For 10 crystals of space group F-43m, the lattice parameter a, density and band gap were calculated with PBE+U. The calculations were run in the unnamed plane-wave code, and the results are collected in the table below. The column of mean atomic masses is derived from the formula, not from the calculations.

| crystal | a (Å) | mean atomic mass (u) | density (g/cm³) | band gap (eV) |
|---|---|---|---|---|
| TiSiO4 | 7.960 | 23 | 1.84 | 4.10 |
| ZrSiO4 | 8.290 | 31 | 2.14 | 4.89 |
| TiGeO4 | 8.233 | 31 | 2.20 | 4.33 |
| CaYMg4 | 8.653 | 38 | 2.32 | 0.00 |
| SiGeO4 | 7.730 | 27 | 2.37 | 4.04 |
| SnSiO4 | 8.177 | 35 | 2.56 | 2.79 |
| CaLaMg4 | 8.789 | 46 | 2.70 | 0.00 |
| GeSnO4 | 8.458 | 43 | 2.80 | 1.81 |
| HfGeO4 | 8.527 | 53 | 3.38 | 4.46 |
| BaSrZrTiO6 | 8.183 | 46 | 5.58 | 2.70 |

The lattice parameter a ranges from 7.730 Å for SiGeO4 to 8.789 Å for CaLaMg4. Where the mean atomic mass is higher, the lattice parameter a is mostly larger too.

The tendency does not hold for BaSrZrTiO6 and CaYMg4: BaSrZrTiO6 has the higher mean atomic mass, 46 u against 38 u, but a smaller lattice parameter a, 8.183 Å against 8.653 Å. Among the 4 entries that contain silicon, the mean lattice parameter a is 8.039 Å. Among the other entries, it is 8.474 Å.